### Net spin moment per atom and formation energy of crystals of four elements

Using GPAW with PBE, the net spin moment per atom and formation energy were calculated for 11 crystals of four elements. The table shows the results. Only the formula is needed for the mean atomic mass, so it does not depend on the calculations.

```
crystal              net moment per atom (μB)  formation energy (eV/atom)  mean atomic mass (u)
Mn5PbTe5Se (P3m1)                        2.06                     -0.0909                 99.91
MnFe2Co4Ni5 (Pmm2)                       1.48                     -0.0418                 57.99
InFe2Co4Ge (P4/nmm)                      1.36                     -0.0604                 66.86
MnFe2Co2Ni7 (Pmmm)                       1.35                     -0.0718                 57.95
MgMnSeS (Pmm2)                           1.25                     -0.8824                 47.57
Mn2CoCuSn2 (P-6m2)                       1.18                      0.0829                 78.30
FeNiPtMo (P4mm)                          0.85                     -0.1178                101.39
FeIrBi2O6 (P4mm)                         0.47                     -0.8542                 76.20
V2MnCdO7 (C2)                            0.45                     -1.9686                 34.66
K2NaMoF6 (Fm-3m)                         0.30                     -2.6319                 31.11
Ti2TaNbO8 (C222)                         0.12                     -2.8003                 41.47
```

Of all the crystals listed, Mn5PbTe5Se has the largest net spin moment per atom (2.06 μB) and Ti2TaNbO8 the smallest (0.12 μB). In most cases, a crystal with a larger net spin moment per atom also has a higher formation energy. Against this tendency, Mn5PbTe5Se has a larger net spin moment per atom than Mn2CoCuSn2 (2.06 μB against 1.18 μB) and still a lower formation energy (-0.0909 eV/atom against 0.0829 eV/atom). Compare MgMnSeS and FeNiPtMo as well. The net spin moment per atom of MgMnSeS (1.25 μB) is larger than that of FeNiPtMo (0.85 μB), while the formation energy of MgMnSeS is lower, with -0.8824 eV/atom against -0.1178 eV/atom. For the 3 crystals that contain oxygen, the net spin moment per atom averages 0.35 μB. The other crystals average 1.23 μB.